### Results for crystals of three elements: density of states near the Fermi level and volume per atom

Below you will find density of states near the Fermi level and volume per atom of 14 crystals of three elements. The numbers come from PBEsol calculations run in VASP 6.6.1.

```
crystal    structure  DOS within 0.2 eV of the Fermi level (states/eV per atom)  volume per atom (Å³)
LaZnSb2       P4/nmm                                                      0.408                25.149
NaAuCl2         Amm2                                                      0.091                21.453
Zn3Te2Se        Immm                                                      0.371                21.263
CdCu3S4         Amm2                                                      0.788                19.270
LiIn2Ir      Heusler                                                      0.363                16.744
Ni2PI           R-3m                                                      0.669                15.579
TiGa5Cu2      I4/mmm                                                      0.294                14.184
LaMn2Co3      P6/mmm                                                      1.132                14.112
Al3CoCu         P3m1                                                      0.277                13.838
Al3Ni2Cu3       P4mm                                                      0.398                12.245
Zn2AlCu5      I4/mmm                                                      0.268                12.180
NbSi4C5        I-4m2                                                      0.289                11.121
Fe2Co2Ni         R3m                                                      1.080                10.722
Cr3GaB4         Pmmm                                                      0.556                 8.541
```

LaMn2Co3 comes out on top for density of states near the Fermi level with 1.132 states/eV per atom, while NaAuCl2 sits at the bottom with 0.091 states/eV per atom. There is no obvious pattern connecting volume per atom with density of states near the Fermi level in the table. Although LaMn2Co3 and Al3CoCu nearly match in volume per atom, at 14.112 Å³ and 13.838 Å³, they are well apart in density of states near the Fermi level, at 1.132 states/eV per atom and 0.277 states/eV per atom. For density of states near the Fermi level, the mean is 0.830 states/eV per atom across the 3 crystals that contain cobalt and 0.409 states/eV per atom across the others.